# Minimum direct gap, volume per atom and formation energy of crystals that contain niobium

Minimum direct gap, volume per atom and formation energy of 6 crystals that contain niobium, from LAK calculations in VASP 6.6.1.

```
crystal    structure  minimum direct gap (eV)  volume per atom (Å³)  formation energy (eV/atom)
K2TaNbO6        Amm2                    2.680                 13.18                     -2.9659
Na2TaNbO6      Fm-3m                    2.515                 12.48                     -2.8951
NbGaO4         I-4m2                    2.413                 12.66                     -2.5177
LaNbO4         P-4m2                    2.395                 13.17                     -3.0993
LuNbO4         P-4m2                    2.347                 11.65                     -3.2173
NbAlO4         I-4m2                    2.163                 11.83                     -2.9842
```

On the whole, the larger the minimum direct gap, the larger the volume per atom. For Na2TaNbO6 the minimum direct gap is larger than for LaNbO4 (2.515 eV, 2.395 eV), but the volume per atom is smaller (12.48 Å³, 13.17 Å³). Of all entries, K2TaNbO6 has the largest volume per atom and LuNbO4 the smallest volume per atom, with 13.18 Å³ and 11.65 Å³.